## Computed defect formation energy, maximum gap near the Fermi level and maximum shift of a host atom for selected point defects in crystals that contain gallium

The table below listed the defect formation energy, maximum gap near the Fermi level and maximum shift of a host atom of 9 point defects in crystals that contain gallium, all calculated with r2SCAN+D4 in the unnamed plane-wave code.

```
crystal      crystal structure                                               defect  defect formation energy (eV)  max. gap near the Fermi level (eV)  max. shift of a host atom (Å)
Ga3In2P3S3                Pmm2                     S interstitial, cell of 34 atoms                         0.624                                1.75                            1.4
GaIn3TeSe3                P3m1                    Se interstitial, cell of 33 atoms                         1.592                                0.79                            1.1
Ga4P3N                   P-4m2                     P interstitial, cell of 33 atoms                         1.385                                0.53                            0.9
Ga3InS4                   P3m1           Ga vacancy (site 1 of 3), cell of 31 atoms                         3.691                                1.03                            0.7
GaInN2                     R3m  N vacancy (next to 3 Ga and 1 In), cell of 27 atoms                         2.974                                1.72                            0.3
AlGaO3                     R3c                         Al vacancy, cell of 39 atoms                        13.206                                4.03                            0.3
GaInP2                    P3m1                   P-on-In antisite, cell of 36 atoms                         2.126                                0.40                            0.3
Ga4In3As2P5                 Cm    As-on-Ga antisite (site 2 of 4), cell of 28 atoms                         2.546                                0.40                            0.2
Ga5InN6                   P3m1            N vacancy (site 5 of 6), cell of 47 atoms                         3.951                                1.45                            0.1
```

- At one end of the range stood the S interstitial in Ga3In2P3S3, with a maximum shift of a host atom of 1.4 Å, the largest maximum shift of a host atom in the table. At the other end stood the N vacancy in Ga5InN6, with 0.1 Å.
- The table showed a tendency for the defect formation energy to be lower in crystals whose maximum shift of a host atom was larger.
- This did not hold for the Ga vacancy in Ga3InS4 and the P-on-In antisite in GaInP2. Although the maximum shift of a host atom was larger for the Ga vacancy in Ga3InS4 (0.7 Å) than for the P-on-In antisite in GaInP2 (0.3 Å), the defect formation energy of the Ga vacancy in Ga3InS4 (3.691 eV) was higher than that of the P-on-In antisite in GaInP2 (2.126 eV).

We treated the defects as neutral and referred their energies to the pure elements as the source and sink of atoms.